For 9 crystals that contain sulfur, the volume per atom, formation energy, effective electron mass and minimum direct gap were calculated with PBE, using VASP 6.6.1, and are collected in the table below.

```
crystal            volume per atom (Å³)  formation energy (eV/atom)  electron mass (mₑ)  minimum direct gap (eV)
HgSO4 (Pmn2_1)                   13.693                       -1.01               0.358                     1.60
Zn5CdSe3S3 (P3m1)                22.831                       -0.71               0.119                     1.13
NaAg2SbS4 (I-42m)                26.004                       -0.34               0.174                     0.73
Pb2SO5 (C2/m)                    16.551                       -1.41               0.590                     3.25
CsKH4SO5 (Cm)                    15.991                       -1.37               1.058                     4.34
AlGaCu2S4 (I-4)                  18.980                       -0.70               0.179                     1.13
Zn2CdHg2S5 (Imm2)                23.850                       -0.48               0.080                     0.55
MgZn3SeS3 (R3m)                  21.737                       -0.92               0.165                     1.58
BPS4 (I-4)                       19.604                       -0.27               2.706                     2.58
```

No crystal in the table has a formation energy above that of BPS4, which is -0.27 eV/atom, and none has one below that of Pb2SO5, which is -1.41 eV/atom. On the whole, the volume per atom and the formation energy rise together: where the volume per atom is larger, the formation energy is mostly higher too. Compare Zn5CdSe3S3 with BPS4: the volume per atom is larger for Zn5CdSe3S3 (22.831 Å³) than for BPS4 (19.604 Å³), while the formation energy of Zn5CdSe3S3 (-0.71 eV/atom) is lower than that of BPS4 (-0.27 eV/atom). This is an exception to the tendency. If we take only the 3 crystals that contain oxygen, the mean formation energy is -1.26 eV/atom. The crystals outside this group give a mean of -0.57 eV/atom. The densities are slightly too low as a rule, since PBE usually gives volumes slightly larger than measured. Calculations of this kind do not show whether all of these crystals can be made, and some of them exist only on paper.